## Crystals that contain calcium compared by band gaps

The values below are calculated with PBE+rVV10L in VASP and cover the band gaps of 12 crystals that contain calcium. Before these calculations, the crystal structures are relaxed with PBE. The mean atomic mass follows from the formula alone and is not a result of the calculations.

```
crystal    structure  band gap (eV)  mean atomic mass (u)
CaTiO3        I4/mcm           2.28                    27
Ca2LiGaO4     P4/mmm           0.00                    28
CaZnF4      I4_1/amd           4.33                    30
SrCaTi2O6       Pmm2           2.02                    32
Ca2LiInO4     P4/mmm           0.00                    33
CaLaAlO4        I4mm           3.02                    39
Ca2LiBiO4     P4/mmm           0.00                    45
BaCaZr2O6     P4/mmm           3.20                    46
BaCaZr2O6       Cmmm           3.13                    46
BaCaZr2O6       Amm2           3.36                    46
SrCaSn2O6       Pmm2           1.06                    46
CaPt3O4        Pm-3n           0.00                    86
```

We find no clear connection between the mean atomic mass and the band gap of these crystals. For the 3 crystals that contain lithium, we find a mean band gap of 0.00 eV. The remaining crystals average 2.49 eV.